### Calculated ionisation energy and minimum direct gap of films that contain cadmium

The table lists the ionisation energy and minimum direct gap of 6 films that contain cadmium. All values were calculated with LDA in CP2K 2026.2. All structures had first been relaxed with HSE06.

| crystal | crystal structure | film | ionisation energy (eV) | minimum direct gap (eV) |
|---|---|---|---|---|
| Zn4CdTeSe4(010) | Imm2 | 8.2 Å | 5.20 | 1.1 |
| Mg2ZnCdO4(11-20) | P3m1 | 8.3 Å | 5.79 | 1.4 |
| Cd3Hg2SeS4(100) | I-4m2 | 4.2 Å | 5.68 | 1.5 |
| Zn2Cd3Te3S2(11-20) | R3m | 6.4 Å | 5.64 | 1.6 |
| Cd2SiSnP4(100) | I-4 | 11.5 Å | 5.20 | 0.9 |
| Mg2CdSeS2(010) | Cmc2_1 | 3.6 Å | 6.27 | 2.9 |

The minimum direct gap and the ionisation energy tend to rise together. Where the minimum direct gap is larger, the ionisation energy is mostly higher too. Zn2Cd3Te3S2(11-20) and Mg2ZnCdO4(11-20) go against this tendency. The minimum direct gap of Zn2Cd3Te3S2(11-20) is larger, 1.6 eV against 1.4 eV. Yet its ionisation energy is lower, 5.64 eV against 5.79 eV. The minimum direct gap ranges from 0.9 eV for Cd2SiSnP4(100) to 2.9 eV for Mg2CdSeS2(010).